# Table of maximum shift of a host atom and outward shift of the neighbours for tungsten vacancies in crystals that contain oxygen

Calculations with PBEsol in VASP 6.6.1 provided the maximum shift of a host atom and outward shift of the neighbours of the 7 tungsten vacancies in crystals that contain oxygen listed here.

| crystal | crystal structure | defect | max. shift of a host atom (Å) | mean outward shift of neighbours (Å) |
|---|---|---|---|---|
| CaWO4 | I4_1/a | W vacancy, cell of 23 atoms | 1.1 | 0.6 |
| Li2WSnO6 | R3 | W vacancy, cell of 39 atoms | 0.4 | 0.2 |
| ZnWO4 | P2/c | W vacancy, cell of 23 atoms | 0.4 | 0.2 |
| MgZnW2O8 | P2 | W vacancy (site 2 of 2), cell of 23 atoms | 0.3 | 0.2 |
| TiWO4 | P-42_1m | W vacancy, cell of 23 atoms | 0.3 | 0.2 |
| K2W3O9 | P-3m1 | W vacancy (site 1 of 2), cell of 41 atoms | 0.1 | 0.1 |
| WO3 | Cmmm | W vacancy, +0.75% biaxial strain in the (110) plane, cell of 31 atoms | 0.2 | 0.0 |

As a tendency, the maximum shift of a host atom is larger for the crystals with a larger outward shift of the neighbours. The tendency fails for the W vacancy in K2W3O9 and the W vacancy in WO3. Although the W vacancy in K2W3O9 has the larger outward shift of the neighbours, 0.1 Å against 0.0 Å, its maximum shift of a host atom of 0.1 Å is smaller than the 0.2 Å of the W vacancy in WO3. The W vacancy in CaWO4 shows the largest maximum shift of a host atom in the table, 1.1 Å, while the W vacancy in K2W3O9 shows the smallest, 0.1 Å.